Calculations with PBE in Quantum ESPRESSO 7.5 were carried out for 11 crystals that contain potassium, and the resulting elastic constant C44 and shear modulus are tabulated below. It should be kept in mind that the mean atomic mass depends only on the formula and is not a computed result.

| crystal | structure | C44 (GPa) | shear modulus (GPa) | mean atomic mass (u) |
|---|---|---|---|---|
| KI | rock salt | 3.74 | 5.80 | 83.0 |
| KSrBr3 | P4/mbm | 5.96 | 7.08 | 73.3 |
| K2IBr | P4/mmm | 1.61 | 5.14 | 71.2 |
| KBiO3 | cubic perovskite | 48.39 | 64.75 | 59.2 |
| K2CaIN | P4/mmm | 16.34 | 14.09 | 51.8 |
| KScPBr | R3m | 15.79 | 17.92 | 48.7 |
| K5ICl4 | P4/mmm | 2.41 | 5.48 | 46.4 |
| K2AlAgCl6 | Fm-3m | 8.05 | 9.18 | 42.6 |
| RbKCa2F6 | Fm-3m | 18.68 | 25.85 | 31.9 |
| KMnF3 | cubic perovskite | 22.66 | 26.47 | 30.2 |
| K2LiAlF6 | Fm-3m | 39.65 | 22.26 | 22.6 |

The highest elastic constant C44 in the table is found for KBiO3, at 48.39 GPa, and the lowest elastic constant C44 for K2IBr, at 1.61 GPa. The shear modulus and the elastic constant C44 are seen to rise together in most cases, so that crystals with a higher shear modulus tend to show a higher elastic constant C44. If KScPBr is compared with K2CaIN, the tendency is seen to be reversed. The shear modulus of KScPBr (17.92 GPa) is higher than that of K2CaIN (14.09 GPa), whereas its elastic constant C44 (15.79 GPa) is lower than that of K2CaIN (16.34 GPa).

The calculations do not decide whether all the crystals can be made, and some of them have not been made at all.